Calculated mean nearest-neighbour distance, effective electron mass and formation energy for crystals that contain nitrogen

The mean nearest-neighbour distance, effective electron mass and formation energy shown here were obtained from SCAN calculations in VASP for 8 crystals that contain nitrogen. The mean atomic mass was not calculated in the runs. It was worked out from the chemical formula.

| crystal | mean nearest-neighbour distance (Å) | electron mass (mₑ) | formation energy (eV/atom) | mean atomic mass (u) |
|---|---|---|---|---|
| ScBN2 (P-4m2) | 1.78 | 0.65 | -0.87 | 20.95 |
| Mg3SiSn2N6 (P31m) | 1.90 | 0.14 | -0.66 | 35.21 |
| In3BN4 (P3m1) | 1.93 | 0.07 | 0.09 | 51.41 |
| Sc2AlGaN4 (I-4) | 1.96 | 1.82 | -1.45 | 30.33 |
| HfSn2N4 (P2_1/m) | 2.04 | 0.31 | -0.46 | 67.42 |
| AlIn5N6 (P31m) | 2.04 | 0.08 | -0.35 | 57.09 |
| SrTaNO2 (P4mm) | 2.08 | 0.51 | -2.66 | 62.91 |
| Y2Sc5InN8 (C222) | 2.26 | 0.30 | -1.83 | 39.34 |

When the crystals were compared, those with a higher formation energy mostly had a smaller effective electron mass. The trend was broken by ScBN2 and Y2Sc5InN8: although the formation energy of ScBN2 (-0.87 eV/atom) was higher than that of Y2Sc5InN8 (-1.83 eV/atom), its effective electron mass (0.65 mₑ) was larger than that of Y2Sc5InN8 (0.30 mₑ). A second departure from the tendency appeared for Sc2AlGaN4 against SrTaNO2. The higher formation energy belonged to Sc2AlGaN4 (-1.45 eV/atom, compared with -2.66 eV/atom for SrTaNO2), but the effective electron mass we calculated for Sc2AlGaN4 (1.82 mₑ) is larger than that for SrTaNO2 (0.51 mₑ). Sc2AlGaN4 came out with the largest effective electron mass, 1.82 mₑ, and In3BN4 with the smallest effective electron mass, 0.07 mₑ.